### Point defects in crystals that contain oxygen compared by distance to the site's neighbours and change in volume per atom

Calculated values of distance to the site's neighbours and change in volume per atom for 12 point defects in crystals that contain oxygen are collected in the table. The calculations used PBE in VASP.

<table>
<tr><th>crystal</th><th>crystal structure</th><th>defect</th><th>mean distance to neighbours (Å)</th><th>change in volume (%)</th></tr>
<tr><td>PbTiO3</td><td>P4mm</td><td>25% Ta</td><td>1.884</td><td>-3.473</td></tr>
<tr><td>Bi2SeO2</td><td>I4/mmm</td><td>Ge-doped, cell of 25 atoms</td><td>2.014</td><td>-1.575</td></tr>
<tr><td>CuO</td><td>P4_2/mmc</td><td>25% N</td><td>1.916</td><td>-1.496</td></tr>
<tr><td>Ba3Sr3Pb2O2</td><td>P-4m2</td><td>16.7% Ca</td><td>2.522</td><td>-1.067</td></tr>
<tr><td>Sc2AlInO6</td><td>R3</td><td>W-doped, cell of 40 atoms</td><td>2.131</td><td>-0.815</td></tr>
<tr><td>Zn2CdO3</td><td>P3m1</td><td>Sn-doped, cell of 24 atoms</td><td>2.162</td><td>0.465</td></tr>
<tr><td>MnO2</td><td>P4_2nm</td><td>Nb-doped, cell of 36 atoms</td><td>1.971</td><td>2.728</td></tr>
<tr><td>NaLi7O4</td><td>P-43m</td><td>Cd-doped, cell of 48 atoms</td><td>2.428</td><td>2.990</td></tr>
<tr><td>MgZn3O4</td><td>Pm-3m</td><td>Sb-doped, cell of 32 atoms</td><td>2.289</td><td>5.533</td></tr>
<tr><td>ZrHf3O8</td><td>Pmm2</td><td>Cl-doped, cell of 24 atoms</td><td>2.678</td><td>7.206</td></tr>
<tr><td>VAlO4</td><td>I-4m2</td><td>Hg-doped, cell of 30 atoms</td><td>2.367</td><td>10.739</td></tr>
<tr><td>KLaTi2O6</td><td>Amm2</td><td>8.33% P</td><td>2.516</td><td>13.723</td></tr>
</table>

As a rule, a larger change in volume per atom goes with a larger distance to the site's neighbours in this table. Sb-doped MgZn3O4 runs against this: its change in volume per atom is larger than that of Ba3Sr3Pb2O2 with 16.7% Ca (5.533 % against -1.067 %), yet its distance to the site's neighbours, 2.289 Å, is smaller than the 2.522 Å of Ba3Sr3Pb2O2 with 16.7% Ca. Of the crystals in the table, Cl-doped ZrHf3O8 has the largest distance to the site's neighbours, 2.678 Å, and PbTiO3 with 25% Ta the smallest distance to the site's neighbours, 1.884 Å.